**Poisson's ratio and Debye temperature for a set of crystals of space group Cm that contain oxygen**

This file holds Poisson's ratio and Debye temperature for 10 crystals of space group Cm that contain oxygen. The values come from PET-OMat-S calculations run in UPET.

```
crystal     Poisson's ratio  elastic Debye temperature (K)
MgNbVO6              0.3254                            436
Ta3SbN4O4            0.3456                            422
NaLiNbO2             0.2932                            418
HfW2SnN4O4           0.3499                            398
ZnCdCo2O4            0.3866                            320
Sc2FeBiO6            0.3080                            302
TaNbO5               0.3478                            286
MnZn2Cd3O6           0.3896                            283
MnCdO2               0.3925                            278
ZnCdCu2O4            0.4100                            269
```

Among these crystals, the Poisson's ratio of ZnCdCu2O4 is highest, at 0.4100. The Poisson's ratio of NaLiNbO2 is lowest, at 0.2932. In most cases, the Debye temperature is lower where the Poisson's ratio is higher. This is a tendency, not a rule. Compare MgNbVO6 and NaLiNbO2. MgNbVO6 has the higher Poisson's ratio, 0.3254 against 0.2932. But its Debye temperature is higher, 436 K against 418 K. The Poisson's ratio is almost equal for Ta3SbN4O4 and TaNbO5, at 0.3456 and 0.3478. The Debye temperature is not: 422 K for Ta3SbN4O4, 286 K for TaNbO5. The 4 crystals that contain cadmium have a mean Poisson's ratio of 0.3947. The others have a mean of 0.3283.

These calculations do not show whether all of these crystals can be made. Some exist only on paper.